Using GPAW 26.7.0 at the r2SCAN level, we calculated the formation energies of 9 crystals of space group Pm. The table summarizes the results. The mean atomic mass requires no calculation, as the formula determines it.

| crystal | formation energy (eV/atom) | mean atomic mass (u) |
|---|---|---|
| ZnCd2HgTe4 | -0.463 | 125 |
| Sn2Te3Se | -0.187 | 117 |
| CuAgPdSn | -0.138 | 99 |
| Al2Ga5In3Sb10 | -0.236 | 98 |
| AlInAg2Se4 | -0.541 | 84 |
| Al3GaSb4 | -0.259 | 80 |
| ZrTiMoN3 | -1.387 | 46 |
| Zr3Ti5Si8 | -0.844 | 46 |
| ZrTi2GeO8 | -2.917 | 32 |

- In most cases, the formation energy is higher where the mean atomic mass is higher.
- The trend does not hold for ZnCd2HgTe4 and CuAgPdSn. Although the mean atomic mass of ZnCd2HgTe4 is higher (125 u versus 99 u), its formation energy, -0.463 eV/atom, is lower than that of CuAgPdSn, -0.138 eV/atom.
- Averaged over the 3 crystals that contain zirconium, the formation energy is -1.716 eV/atom. The remaining crystals average -0.304 eV/atom.
- CuAgPdSn has the highest formation energy in the table at -0.138 eV/atom, while ZrTi2GeO8 has the lowest at -2.917 eV/atom.